**Lattice parameter c and density for a set of crystals of space group P6_422**

The following table collects calculated values of the lattice parameter c and density for 11 crystals of space group P6_422. Each value was obtained with PBE, as implemented in the unnamed code.

```
crystal  c (Å)  density (g/cm³)
WSi2     6.646              9.8
GeO2     5.947              3.4
CrSn2    7.809              7.4
WSn2     7.523             11.7
MoSn2    7.497              9.3
SiO2     5.585              2.4
NbSi2    6.611              5.6
TaSi2    6.594              9.0
HfSi2    6.862              8.0
VSi2     6.363              4.6
WPb2     7.627             14.5
```

The lattice parameter c ranges from 5.585 Å for SiO2 to 7.809 Å for CrSn2. Crystals with a higher density tend to have a larger lattice parameter c as well. The tendency does not hold for WSi2 and CrSn2. Of the two, WSi2 has the higher density, at 9.8 g/cm³ compared with 7.4 g/cm³. Its lattice parameter c, however, is smaller: 6.646 Å compared with 7.809 Å. In the sequence VSi2 6.363 Å, NbSi2 6.611 Å, TaSi2 6.594 Å, the lattice parameter c does not change monotonically.